**Calculated band gaps for crystals that contain iodine**

Below you will find band gaps of 13 crystals that contain iodine. The numbers come from LDA calculations run in Elk. Before these calculations, the structures were relaxed with a different method, rev-vdW-DF2. The average atomic mass needs no calculation of this kind, since the formula fixes it.

```
crystal    structure  band gap (eV)  mean atomic mass (u)
WMoAs2I2       P-6m2          0.000                   114
NiI2            R-3m          0.000                   104
FeI2       CdI2 type          0.000                   103
PbI2       CdI2 type          2.022                   154
In2PI          P-6m2          0.557                    97
CoI2       CdI2 type          0.000                   104
CaSnI2F2        P4mm          1.939                    75
CdSnI4          C2/m          1.502                   123
CdSnI2Br2       C2/m          1.584                   107
NiI2       CdI2 type          0.000                   104
MnI2       CdI2 type          0.693                   103
Ag2PbSbI        P3m1          0.324                   134
SnPbI2F2        P4mm          1.473                   103
```

CoI2 and SnPbI2F2 have nearly the same mean atomic mass (104 u and 103 u), but their values for band gap differ clearly: 0.000 eV against 1.473 eV. Knowing the mean atomic mass of a crystal here tells you little about its band gap. The 4 crystals that contain tin have a mean band gap of 1.625 eV, against 0.400 eV for the rest.